# Computed mean nearest-neighbour distance and maximum zone-centre phonon frequency without LO shift for crystals that contain aluminium

Below are 9 crystals that contain aluminium. The mean nearest-neighbour distance and maximum zone-centre phonon frequency without LO shift in the table come from RPBE calculations run in SIESTA. The mean atomic mass follows from the formula alone and was not computed.

| crystal | mean atomic mass (u) | mean nearest-neighbour distance (Å) | max. phonon at Γ, no LO shift (cm⁻¹) |
|---|---|---|---|
| AlBN2 (P3m1) | 16.5 | 1.6572 | 1008.1 |
| SrAl4 (I4/mmm) | 39.1 | 2.8208 | 357.1 |
| Al2Pt (antifluorite) | 83.0 | 2.5979 | 280.8 |
| BaAl4 (I4/mmm) | 49.1 | 2.8834 | 321.8 |
| Al3Sb2P (I-4m2) | 59.2 | 2.5842 | 375.4 |
| SrAl2 (cubic Laves) | 47.2 | 3.1118 | 279.9 |
| TaAl2 (P6/mmm) | 78.3 | 2.6745 | 369.6 |
| AlN (wurtzite) | 20.5 | 1.9086 | 709.9 |
| Al3As2P (Imm2) | 43.6 | 2.4412 | 408.8 |

There is a tendency for the mean nearest-neighbour distance to be smaller where the maximum zone-centre phonon frequency without LO shift is higher. SrAl4 has a higher maximum zone-centre phonon frequency without LO shift than Al2Pt (357.1 cm⁻¹ vs. 280.8 cm⁻¹), yet the mean nearest-neighbour distance of SrAl4 is larger: 2.8208 Å vs. 2.5979 Å.